### Computed density of states near the Fermi level, formation energy, volume per atom and Fermi velocity for a set of crystals of space group P4/mmm

For 8 crystals of space group P4/mmm, the table reports the density of states near the Fermi level, formation energy, volume per atom and Fermi velocity. All entries come from PBEsol calculations that we run in Quantum ESPRESSO 7.5.

| crystal | DOS within 0.2 eV of the Fermi level (states/eV per atom) | formation energy (eV/atom) | volume per atom (Å³) | mean Fermi velocity (×10⁵ m/s) |
|---|---|---|---|---|
| TiVAl2 | 0.764 | -0.3082 | 14.774 | 3.730 |
| CuSn3 | 0.433 | 0.0640 | 22.131 | 10.895 |
| NbRh | 0.809 | -0.4348 | 15.322 | 6.151 |
| Co3Cu | 1.071 | 0.1011 | 10.638 | 2.950 |
| SrPdO2 | 0.518 | -1.6721 | 13.857 | 2.545 |
| CdPbSe2 | 0.164 | -0.4520 | 25.387 | 6.619 |
| LiCdAg2 | 0.305 | -0.1484 | 16.506 | 10.297 |
| InAgRe2 | 1.084 | 0.8577 | 16.246 | 4.112 |

The Fermi velocity and the volume per atom follow a common trend: where the Fermi velocity is higher, the volume per atom is usually larger too. Compared with CdPbSe2, CuSn3 has a higher Fermi velocity (10.895 ×10⁵ m/s against 6.619 ×10⁵ m/s), yet a smaller volume per atom (22.131 Å³ against 25.387 Å³), contrary to the trend. Of all entries, CdPbSe2 shows the largest volume per atom, at 25.387 Å³, while Co3Cu shows the smallest volume per atom, at 10.638 Å³.